For 15 crystals of space group C2/m, the longitudinal speed of sound, density, Poisson's ratio and Debye temperature were calculated with PET-OMat-S using UPET and are given below.

| crystal | longitudinal speed of sound (km/s) | density (g/cm³) | Poisson's ratio | elastic Debye temperature (K) |
|---|---|---|---|---|
| Pd3Pt2 | 4.044 | 15.34 | 0.40 | 222 |
| In2NiCu | 4.107 | 8.03 | 0.32 | 269 |
| Zn2Ni3Pt | 4.702 | 11.09 | 0.35 | 329 |
| TaNb2P3 | 5.497 | 7.83 | 0.35 | 347 |
| Mg2TiMnPt2O8 | 5.160 | 6.32 | 0.35 | 357 |
| Fe3Ni2Pt | 4.872 | 10.93 | 0.31 | 371 |
| Ni3Cu4 | 5.394 | 9.06 | 0.32 | 411 |
| TaGaO4 | 6.166 | 6.76 | 0.34 | 436 |
| La4C2N5 | 5.846 | 6.73 | 0.27 | 442 |
| Co3Ni2 | 5.772 | 9.05 | 0.27 | 487 |
| Fe5SnN6 | 6.575 | 7.26 | 0.36 | 490 |
| Hf3VO8 | 6.487 | 8.16 | 0.29 | 511 |
| Ti4CrWN6 | 7.463 | 7.40 | 0.31 | 618 |
| Li2CrCoO4 | 6.994 | 4.52 | 0.27 | 631 |
| Li3Al2NiO6 | 8.029 | 3.78 | 0.24 | 761 |

Crystals with a higher longitudinal speed of sound tend to have a higher Debye temperature as well. The trend does not hold for TaNb2P3 and Fe3Ni2Pt. Although the longitudinal speed of sound of TaNb2P3 is higher (5.497 km/s versus 4.872 km/s), its Debye temperature, 347 K, is lower than that of Fe3Ni2Pt, 371 K. A further exception is TaGaO4: its longitudinal speed of sound is higher than that of Co3Ni2 (6.166 km/s against 5.772 km/s), yet its Debye temperature is lower (436 K against 487 K). For the 4 crystals that contain platinum, the longitudinal speed of sound averages 4.694 km/s, compared with 6.212 km/s for the rest.